For 9 crystals of space group R-3m, the table gives the basal-plane phonon-limited resistivity at 300 K and Drude plasma energy as obtained from r2SCAN calculations carried out with the unnamed code.

| crystal | basal-plane phonon-limited resistivity at 300 K (μΩ cm) | Drude plasma energy (eV) |
|---|---|---|
| Cu | 2.0 | 8.896 |
| Ru | 9.6 | 7.683 |
| HfTiN2 | 21.0 | 7.099 |
| ScHfN2 | 10.9 | 6.772 |
| Li | 9.5 | 6.768 |
| TiVC2 | 29.8 | 4.868 |
| Hf2Al3Pd | 32.8 | 3.810 |
| Sc2AsTe | 19.9 | 3.751 |
| Sc2GeS | 24.4 | 2.855 |

Of the crystals listed, Hf2Al3Pd has the highest basal-plane phonon-limited resistivity at 300 K, 32.8 μΩ cm, and Cu the lowest, 2.0 μΩ cm. On the whole, the basal-plane phonon-limited resistivity at 300 K is lower where the Drude plasma energy is higher. HfTiN2 and Li go against this trend. HfTiN2 has the higher Drude plasma energy of the two (7.099 eV against 6.768 eV), yet its basal-plane phonon-limited resistivity at 300 K, 21.0 μΩ cm, is higher than that of Li, 9.5 μΩ cm.